## Phonon-limited resistivity at 300 K and volume per atom of crystals of space group I4/mmm

For 18 crystals of space group I4/mmm, the table gives the phonon-limited resistivity at 300 K and volume per atom as calculated with PBEsol in the unnamed plane-wave code.

| crystal | resistivity from phonons at 300 K (μΩ cm) | volume per atom (Å³) |
|---|---|---|
| Ti3CN2 | 14.60 | 9.48 |
| TaW5Mo2 | 4.42 | 15.79 |
| AgRu3 | 25.38 | 14.04 |
| ZrGa3 | 13.12 | 16.85 |
| ZrCu2Si2 | 22.77 | 14.04 |
| YRh2Si2 | 17.31 | 15.97 |
| BaRu2P2 | 19.84 | 19.25 |
| LaIr2Si2 | 22.25 | 17.23 |
| HfAl3 | 9.86 | 16.91 |
| ZrTi2N3 | 25.68 | 10.27 |
| CaNi2Ge2 | 17.53 | 16.08 |
| SrRh2P2 | 31.79 | 17.82 |
| W2Mo | 5.53 | 15.56 |
| CuRuW2 | 46.32 | 14.05 |
| YRu2Si2 | 15.17 | 16.26 |
| ZrHf2C3 | 15.60 | 12.39 |
| TiGa3 | 11.73 | 15.21 |
| AgAu3 | 2.78 | 16.89 |

Highest value of phonon-limited resistivity at 300 K: CuRuW2, 46.32 μΩ cm. Lowest value: AgAu3, 2.78 μΩ cm. Sorting by the phonon-limited resistivity at 300 K does not give any clear pattern in the volume per atom.